Crystals of space group I-4m2 that contain sulfur: Debye temperature, effective hole mass and lattice parameter c

The following table gives Debye temperature, effective hole mass and lattice parameter c for 8 crystals of space group I-4m2 that contain sulfur. These are calculated values, obtained with GPAW at the PBEsol level.

```json
[
  {"crystal": "MgZn2SeS2", "elastic Debye temperature (K)": 311, "hole mass (mₑ)": 0.41, "c (Å)": 16.6586},
  {"crystal": "MgHg2S3", "elastic Debye temperature (K)": 191, "hole mass (mₑ)": 0.21, "c (Å)": 17.2070},
  {"crystal": "Zn2HgSe2S", "elastic Debye temperature (K)": 227, "hole mass (mₑ)": 0.13, "c (Å)": 17.3277},
  {"crystal": "Zn3Te2S", "elastic Debye temperature (K)": 253, "hole mass (mₑ)": 0.21, "c (Å)": 17.3436},
  {"crystal": "Mg2HgSe2S", "elastic Debye temperature (K)": 203, "hole mass (mₑ)": 0.35, "c (Å)": 17.3614},
  {"crystal": "Mg3Te2S", "elastic Debye temperature (K)": 209, "hole mass (mₑ)": 0.46, "c (Å)": 18.1198},
  {"crystal": "BeCd2Te2S", "elastic Debye temperature (K)": 222, "hole mass (mₑ)": 0.24, "c (Å)": 18.2299},
  {"crystal": "MgCd2Te2S", "elastic Debye temperature (K)": 180, "hole mass (mₑ)": 0.27, "c (Å)": 18.6218}
]
```

- Of the crystals listed, Mg3Te2S has the largest effective hole mass (0.46 mₑ) and Zn2HgSe2S the smallest (0.13 mₑ).
- For this set of crystals, knowing the lattice parameter c gives little guide to the effective hole mass.
- Zn3Te2S and Mg2HgSe2S are almost level on lattice parameter c, at 17.3436 Å and 17.3614 Å, yet the effective hole mass is 0.21 mₑ for the one and 0.35 mₑ for the other.

Calculations of this kind do not show whether all of these crystals can be made, and some exist only on paper.